The density and band gap of crystals that contain aluminium

We calculated the density and band gap for 11 crystals that contain aluminium with PBE+D3(BJ) in GPAW 26.7.0. The results are given in the table.

```
crystal      structure  density (g/cm³)  band gap (eV)
AlBAs2           P-3m1             4.47           0.00
AlGa2P2N          P3m1             3.86           0.00
NaAlSi          P4/nmm             2.16           0.00
Al8CuAg3          C222             5.06           0.00
AlAg            P4/mmm             6.92           0.00
AlAuTeSe          Pmm2             7.52           0.00
AlGaInSb3         P3m1             5.18           0.00
AlGa4InAs6          Cm             5.04           0.48
Al2Ga3As3P2         Cm             4.15           1.45
AlCuCl4           P2/m             3.11           1.71
LuAlO3        P6_3/mmc             7.24           3.47
```

At one end of the range stood AlAuTeSe, with a density of 7.52 g/cm³, the highest density in the table. At the other end stood NaAlSi, with 2.16 g/cm³. In this table, the density and the band gap showed no clear relation to each other.